Crystals of space group R3m that contain phosphorus: minimum direct gap, formation energy and lattice parameter a

None of the numbers in this table were measured. They are the minimum direct gap, formation energy and lattice parameter a of 6 crystals of space group R3m that contain phosphorus, computed with rSCAN in VASP. Only the mean atomic mass does not come from the calculations, since it is determined by the formula.

\begin{tabular}{lrrrr}
\hline
crystal & minimum direct gap (eV) & mean atomic mass (u) & formation energy (eV/atom) & a (Å) \\
\hline
Al3B2As3P2 & 0.76 & 38.93 & -0.27 & 3.697 \\
Al2GaInP4 & 1.67 & 45.30 & -0.58 & 3.936 \\
In2AsP & 0.45 & 83.88 & -0.37 & 4.245 \\
Al3Ga2As3P2 & 1.67 & 50.71 & -0.60 & 3.951 \\
Al3GaAs2P2 & 2.08 & 45.31 & -0.65 & 3.938 \\
Al3In2As3P2 & 1.33 & 59.73 & -0.53 & 4.072 \\
\hline
\end{tabular}

The largest minimum direct gap belongs to Al3GaAs2P2 (2.08 eV), while In2AsP has the smallest (0.45 eV). Crystals with a higher formation energy tend to have a smaller minimum direct gap. Compare Al3B2As3P2 and In2AsP: the formation energy is higher for Al3B2As3P2 (−0.27 eV/atom, against −0.37 eV/atom), while the minimum direct gap is larger (0.76 eV, against 0.45 eV). If we separate the 3 crystals that contain gallium from the rest, the mean minimum direct gap comes to 1.81 eV for that group and 0.85 eV for the others.